The maximum gap near the Fermi level and substitution energy of 15 point defects in crystals that contain indium fill the table below. None of these numbers is measured. The unnamed code computes them all with r2SCAN+D3(BJ).

| crystal | crystal structure | defect | max. gap near the Fermi level (eV) | substitution energy (eV) |
|---|---|---|---|---|
| Mg2InSbN4 | Pmn2_1 | As-doped, cell of 32 atoms | 1.75 | −0.525 |
| InSe | P-6m2 | Al-doped, cell of 32 atoms | 0.92 | −0.298 |
| ZnIn2S4 | P6_3mc | Ga-doped, cell of 42 atoms | 0.36 | 0.181 |
| Zn2In2S5 | R3m | Se-doped, cell of 36 atoms | 0.40 | 0.425 |
| In2S3 | R-3c | Br-doped, cell of 30 atoms | 0.92 | 0.528 |
| YSc2InN4 | I-4m2 | Sn-doped, −0.75% biaxial strain in the (001) plane, cell of 40 atoms | 1.18 | 1.117 |
| InS | Pnnm | Cd-doped, cell of 32 atoms | 1.02 | 1.193 |
| GaInTeSe | R3m | Sb-doped, cell of 28 atoms | 0.67 | 1.230 |
| Ga3In3Te4Se2 | Cm | Sb-doped, cell of 36 atoms | 0.64 | 1.490 |
| InAs | zinc blende | Ru-doped, cell of 32 atoms | 0.40 | 2.235 |
| Y3Al2GaIn2N8 | Cm | Ca-doped, cell of 32 atoms | 1.84 | 2.368 |
| In2SeS | R3m | Sb-doped, cell of 32 atoms | 0.55 | 2.396 |
| CuInS2 | I-42d | Ge-doped, cell of 32 atoms | 0.53 | 2.764 |
| AlIn3N4 | Pm | Ge-doped, cell of 32 atoms | 0.54 | 3.052 |
| AlInO3 | P6_3/mmc | Si-doped, cell of 30 atoms | 2.83 | 3.203 |

In these crystals, the maximum gap near the Fermi level does not follow the substitution energy in any clear way. The largest maximum gap near the Fermi level belongs to Si-doped AlInO3 (2.83 eV) and the smallest to Ga-doped ZnIn2S4 (0.36 eV).